For 11 crystals that contain arsenic, the effective electron mass and density were calculated with r2SCAN+D3(BJ), using VASP 6.6.1, and the results are collected in the following table.

```
crystal             electron mass (mₑ)  density (g/cm³)
Al2AsP (R3m)                      0.32            3.107
As2S3 (P2_1/c)                    1.05            3.475
Al8Sb4As3P (I-4m2)                0.21            3.924
Al3SbAs2 (P3m1)                   0.21            3.959
InBAsN (Amm2)                     0.26            4.611
InBAsN (P-6m2)                    0.23            4.805
AsI3 (R-3)                        0.69            4.904
Sb3As5Se12 (Pm)                   0.34            5.404
Sc2SbAsTe2Se4 (Pm)                0.52            5.464
As2Te3 (Pnma)                     0.18            5.766
BiAsTeSe2 (R3m)                   0.38            6.870
```

No clear connection between the effective electron mass and the density can be seen among these crystals. The effective electron mass ranges from 0.18 mₑ for As2Te3 to 1.05 mₑ for As2S3.